Calculations with PBEsol in Quantum ESPRESSO provided the formation energy and band gap for the 7 crystals that contain aluminium in the following table. From the formula alone follows the mean atomic mass, so this column is not a calculated result.

```
crystal           structure  mean atomic mass (u)  formation energy (eV/atom)  band gap (eV)
ZnAlAu         half-Heusler                    96                     -0.2780           0.00
Hf2Nb2AlN5           I4/mmm                    64                     -1.4785           0.00
AlIn2As3              I-4m2                    80                     -0.2648           0.25
Al4In2As5N             P3m1                    61                     -0.2971           0.00
ScAl6Ga4InN12            P1                    32                     -1.0684           2.66
SrLiAl             P6_3/mmc                    41                     -0.0543           0.00
AlGaInAs3              I4mm                    73                     -0.0954           0.00
```

The formation energy and the band gap show no clear relation in this table. The 3 crystals that contain nitrogen have a mean formation energy of -0.9480 eV/atom, while the others average -0.1731 eV/atom.